For this sheet I ran PBE calculations in Quantum ESPRESSO on 10 crystals of three elements. The table gives the resulting density of states near the Fermi level, volume per atom and density.

```
crystal           DOS within 0.2 eV of the Fermi level (states/eV per atom)  volume per atom (Å³)  density (g/cm³)
Ga3As2N (Imm2)                                                         0.03                19.080            5.411
Si3Ge2Sn5 (R3m)                                                        0.10                28.802            4.745
Sb2AsP (R3m)                                                           0.20                28.743            5.047
MnCuAs (P4/nmm)                                                        0.28                14.540            7.363
ScHgC2 (P4/nmm)                                                        0.41                16.736            6.687
Co3PtSi4 (R3)                                                          0.44                11.796            8.521
TaNb3P4 (Cmmm)                                                         0.74                16.269            7.445
Al2Cu3Rh3 (R-3m)                                                       0.74                13.601            8.444
Zr6FeTe2 (P-62m)                                                       0.82                21.257            7.451
NbCo2Ni (P4/mmm)                                                       1.33                12.633            8.855
```

Crystals with a higher density mostly have a higher density of states near the Fermi level as well. I note an exception in Co3PtSi4 and Zr6FeTe2: Co3PtSi4 has the higher density (8.521 g/cm³, against 7.451 g/cm³ for Zr6FeTe2), while its density of states near the Fermi level of 0.44 states/eV per atom is lower than the 0.82 states/eV per atom of Zr6FeTe2. Although MnCuAs and Zr6FeTe2 have nearly equal densities, 7.363 g/cm³ and 7.451 g/cm³, their densities of states near the Fermi level of 0.28 states/eV per atom and 0.82 states/eV per atom are clearly different. Among these crystals, the density of states near the Fermi level of NbCo2Ni is highest, at 1.33 states/eV per atom, while that of Ga3As2N is lowest, at 0.03 states/eV per atom.